**Calculated maximum atomic spin moment and ionisation energy of films that contain oxygen**

For 6 films that contain oxygen, the table lists the maximum atomic spin moment and ionisation energy as computed with r2SCAN+rVV10. I ran all calculations in the unnamed plane-wave code. Before these calculations, I relaxed the crystal structures with a different method, r2SCAN.

| crystal | crystal structure | film | max. spin moment of an atom (μB) | ionisation energy (eV) |
|---|---|---|---|---|
| NbNiO4(001) | P2/c | 5.0 Å | 0.81 | 7.051 |
| TaCrO4(110) | I4_1md | 9.3 Å | 2.37 | 6.791 |
| CrIn2TeO8(010) | Cmmm | 3.4 Å | 1.90 | 6.371 |
| NbVO4(110) | I4_1md | 4.7 Å | 1.45 | 5.638 |
| Ba2FeBiO6(110) | Fm-3m | 5.8 Å | 2.18 | 5.513 |
| Mg4NiO5(100) | C2/m | 17.1 Å | 1.66 | 4.280 |

In terms of maximum atomic spin moment, TaCrO4(110) (2.37 μB) and NbNiO4(001) (0.81 μB) mark the two ends of the set. Within this table, the ionisation energy and the maximum atomic spin moment appear to be unrelated.